Here you find 16 point defects in crystals that contain tungsten with their density of states near the Fermi level, defect formation energy and outward shift of the neighbours, each calculated with PBEsol in VASP.

```
crystal   crystal structure                                                     defect  DOS within 0.4 eV of the Fermi level (states/eV per atom)  defect formation energy (eV)  mean outward shift of neighbours (Å)
Ta3WMo3                 R3m                 Ta vacancy (site 3 of 3), cell of 27 atoms                                                        0.7                         4.829                                 −0.02
TaWMo2C4               P3m1                               Ta vacancy, cell of 31 atoms                                                        0.2                         4.657                                  0.08
ReW2O9                 Cmmm                  O vacancy (site 4 of 4), cell of 23 atoms                                                        0.4                         4.358                                  0.09
IrRu2WO8               Cmmm        O vacancy (next to 1 Ir and 2 Ru), cell of 23 atoms                                                        0.6                         3.588                                 −0.31
Ir2RuWO8               Cmm2                  O vacancy (site 2 of 4), cell of 23 atoms                                                        0.5                         3.519                                 −0.14
WMoAsP3                  Cm                               Mo vacancy, cell of 35 atoms                                                        0.3                         3.288                                 −0.05
WMo               CsCl type                                W vacancy, cell of 31 atoms                                                        0.6                         3.171                                 −0.02
WMoSi4                 Cmmm  Si vacancy (next to 2 Mo, 5 Si and 3 W), cell of 35 atoms                                                        0.3                         3.067                                 −0.03
Ta2W2CN                P2/m                                N vacancy, cell of 23 atoms                                                        0.5                         2.231                                 −0.02
TiWSi4                 F222  Si vacancy (next to 9 Si, 3 Ti and 2 W), cell of 35 atoms                                                        0.3                         1.711                                 −0.04
TiTaWN3                 P-6                         W-on-Ta antisite, cell of 36 atoms                                                        0.2                         1.592                                 −0.03
TaWO4                  Cmmm                         W-on-Ta antisite, cell of 24 atoms                                                        0.4                         1.505                                  0.01
WMoN2                  P3m1                 Mo vacancy (site 1 of 2), cell of 31 atoms                                                        0.4                         0.912                                  0.02
Ti2Al9W              P4/mmm           W-on-Al antisite (site 3 of 4), cell of 24 atoms                                                        0.6                         0.339                                 −0.04
WMo3                   R-3m                         Mo-on-W antisite, cell of 32 atoms                                                        0.6                         0.006                                  0.00
Nb2WCN2                P3m1                          N-on-C antisite, cell of 24 atoms                                                        0.1                        −1.170                                  0.00
```

The outward shift of the neighbours is largest for the O vacancy in ReW2O9, at 0.09 Å, and smallest for the O vacancy in IrRu2WO8, at −0.31 Å. In this table the outward shift of the neighbours does not follow the density of states near the Fermi level in any clear way.

The defect energies assume neutral defects and atoms exchanged with the pure elements.